### Overview of the effective hole mass, minimum direct gap and density of crystals of space group R3m

I computed the effective hole mass, minimum direct gap and density of 12 crystals of space group R3m at the LDA level with CP2K 2026.2, and the table below summarizes the values.

| crystal | hole mass (mₑ) | minimum direct gap (eV) | density (g/cm³) |
|---|---|---|---|
| Ga3AlAs4 | 0.10 | 0.67 | 5.00 |
| Al3InSb4 | 0.15 | 0.88 | 4.78 |
| AlGa2In2P5 | 0.20 | 0.82 | 4.20 |
| ScSbTe2Se | 0.22 | 0.90 | 6.07 |
| Zn3CdSe3S | 0.23 | 1.05 | 5.36 |
| B5Sb2P3 | 0.28 | 1.59 | 4.73 |
| Zn2SeS | 0.29 | 1.39 | 4.96 |
| Al4GaAsP4 | 0.32 | 1.78 | 3.07 |
| InAlN2 | 0.37 | 0.98 | 5.57 |
| Al2Ga3N5 | 0.56 | 2.47 | 5.12 |
| Al4GaN5 | 0.80 | 3.46 | 3.96 |
| BAsN2 | 1.55 | 1.30 | 3.99 |

The smallest effective hole mass in this set is that of Ga3AlAs4 (0.10 mₑ), and the largest is that of BAsN2 (1.55 mₑ). In general, the effective hole mass is larger where the minimum direct gap is larger, though not in every case. The tendency does not hold for B5Sb2P3 and InAlN2. The minimum direct gap of B5Sb2P3 is larger (1.59 eV, against 0.98 eV for InAlN2). Its effective hole mass is smaller (0.28 mₑ, against 0.37 mₑ). Averaged over the 4 crystals that contain nitrogen, the effective hole mass is 0.82 mₑ. For the remaining crystals, the mean is 0.22 mₑ.